This brief records the density, formation energy and mean nearest-neighbour distance calculated for 11 crystals of three elements. All values came from PBE calculations run in VASP.

| crystal | structure | density (g/cm³) | formation energy (eV/atom) | mean nearest-neighbour distance (Å) |
|---|---|---|---|---|
| RbSe4I | F-43m | 3.014 | 0.13 | 3.06 |
| Mg10Al3Tl | Cm | 2.845 | 0.00 | 2.90 |
| Fe2Co3Ni3 | P-4m2 | 8.704 | -0.05 | 2.49 |
| Al6P2C3 | R-3m | 2.688 | -0.16 | 2.11 |
| Hg4Te3Se | R3m | 7.424 | -0.16 | 2.82 |
| SrMgH4 | P4/mmm | 2.559 | -0.23 | 2.24 |
| Mg2MoB6 | P6/mmm | 4.162 | -0.24 | 1.98 |
| LiHO | Pmc2_1 | 1.671 | -1.56 | 1.32 |
| Ti6CN5 | C2/m | 5.276 | -1.61 | 2.12 |
| Nb3WO8 | Pmmm | 6.918 | -2.36 | 2.02 |
| Hf3SnO8 | P4/mmm | 9.835 | -2.94 | 2.20 |

Crystals with a higher formation energy mostly had a larger mean nearest-neighbour distance as well. Mg2MoB6 and Hf3SnO8 went against this tendency. Mg2MoB6 had the higher formation energy (-0.24 eV/atom against -2.94 eV/atom), yet its mean nearest-neighbour distance (1.98 Å) was smaller than that of Hf3SnO8 (2.20 Å). The comparison of LiHO with Nb3WO8 also went against the tendency: with the higher formation energy of the two (-1.56 eV/atom against -2.36 eV/atom), LiHO still had the smaller mean nearest-neighbour distance (1.32 Å against 2.02 Å). The 3 crystals that contain oxygen had a mean formation energy of -2.29 eV/atom. The others had a mean of -0.29 eV/atom. PBE tends to give slightly too large volumes. The resulting densities are correspondingly slightly too low.